Data on crystals of space group R3 that contain oxygen: formation energy and net spin moment per atom

The table below gives the formation energy and net spin moment per atom of 15 crystals of space group R3 that contain oxygen, calculated with PBEsol in Quantum ESPRESSO 7.5.

```
crystal	formation energy (eV/atom)	net moment per atom (μB)
Sc2TiBiO6	-2.812	0.100
Ga3FeO6	-1.737	0.500
LaSc2FeO6	-2.937	0.500
ScTi2FeO6	-2.798	0.300
TiCr3O6	-2.283	0.200
Li2TaOsO6	-2.050	0.223
TiV2RuO6	-2.178	0.399
TiFe2BiO6	-1.730	0.013
MnAl3O6	-2.693	0.400
ZnCuSn2O6	-1.352	0.100
Ta2VMoO6	-2.190	0.256
InFe3O6	-1.377	0.500
ScTiAlBiO6	-2.610	0.065
ScFe2BiO6	-1.846	0.000
MnFeSb2O6	-1.353	0.100
```

In this table the net spin moment per atom and the formation energy show no clear relation. Whether every crystal listed here can actually be made is not established by these calculations. Some are known only on paper.